Calculated values of the lattice parameter c and mean nearest-neighbour distance for 6 crystals of space group Pmmn are collected in the table. The calculations used RPBE in SIESTA 5.4.2.

```json
[
  {"crystal": "TiNiSi2", "c (Å)": 4.928, "mean nearest-neighbour distance (Å)": 2.4133},
  {"crystal": "CuAg2Sn", "c (Å)": 5.317, "mean nearest-neighbour distance (Å)": 2.9314},
  {"crystal": "NiSi", "c (Å)": 4.770, "mean nearest-neighbour distance (Å)": 2.3719},
  {"crystal": "Ni3Mo", "c (Å)": 4.485, "mean nearest-neighbour distance (Å)": 2.5338},
  {"crystal": "ReB2", "c (Å)": 4.129, "mean nearest-neighbour distance (Å)": 1.9539},
  {"crystal": "OsB2", "c (Å)": 4.097, "mean nearest-neighbour distance (Å)": 1.9538}
]
```

The mean nearest-neighbour distance ranges from 1.9538 Å for OsB2 to 2.9314 Å for CuAg2Sn. In most cases, a crystal with a larger lattice parameter c also has a larger mean nearest-neighbour distance. The tendency does not hold for TiNiSi2 and Ni3Mo: TiNiSi2 has the larger lattice parameter c, 4.928 Å against 4.485 Å, but a smaller mean nearest-neighbour distance, 2.4133 Å against 2.5338 Å.